Distance to the site's neighbours, density of states near the Fermi level and change in volume per atom across a set of point defects in crystals that contain silicon

Using the unnamed code with HSE12, I calculated the distance to the site's neighbours, density of states near the Fermi level and change in volume per atom of 9 point defects in crystals that contain silicon, as listed below.

| crystal | crystal structure | defect | mean distance to neighbours (Å) | DOS within 0.4 eV of the Fermi level (states/eV per atom) | change in volume (%) |
|---|---|---|---|---|---|
| AlCo2Si2 | P-3m1 | Ge-doped, cell of 45 atoms | 2.3119 | 0.202 | 0.074 |
| Si2Ge9C | P3m1 | Sn-doped, cell of 36 atoms | 2.5602 | 0.045 | 1.789 |
| TiCoSi | P-62m | Ni-doped, cell of 27 atoms | 2.6102 | 0.260 | 0.269 |
| RuSi | CsCl type | In-doped, cell of 32 atoms | 2.6130 | 0.094 | 1.975 |
| Sc2AlSi2 | P4/mbm | Ge-doped, cell of 30 atoms | 2.6468 | 0.294 | 0.097 |
| WSi2 | I4/mmm | Sc-doped, cell of 27 atoms | 2.6606 | 0.132 | 1.800 |
| TiTa2Si2 | P4/mbm | Sb-doped, cell of 30 atoms | 2.7060 | 0.283 | 2.172 |
| Zr5Si3 | P6_3/mcm | Ta-doped, cell of 32 atoms | 2.7629 | 0.336 | -0.934 |
| Hf3Si2 | P4/mbm | Sb-doped, cell of 30 atoms | 2.8378 | 0.426 | 1.635 |

Crystals with a higher density of states near the Fermi level mostly had a larger distance to the site's neighbours as well. One exception was Ge-doped AlCo2Si2: its density of states near the Fermi level was higher than that of In-doped RuSi (0.202 states/eV per atom against 0.094 states/eV per atom), yet its distance to the site's neighbours was smaller (2.3119 Å against 2.6130 Å). Ni-doped TiCoSi and Sc-doped WSi2 broke the trend as well: Ni-doped TiCoSi had the higher density of states near the Fermi level (0.260 states/eV per atom against 0.132 states/eV per atom), yet its distance to the site's neighbours was smaller than that of Sc-doped WSi2 (2.6102 Å against 2.6606 Å).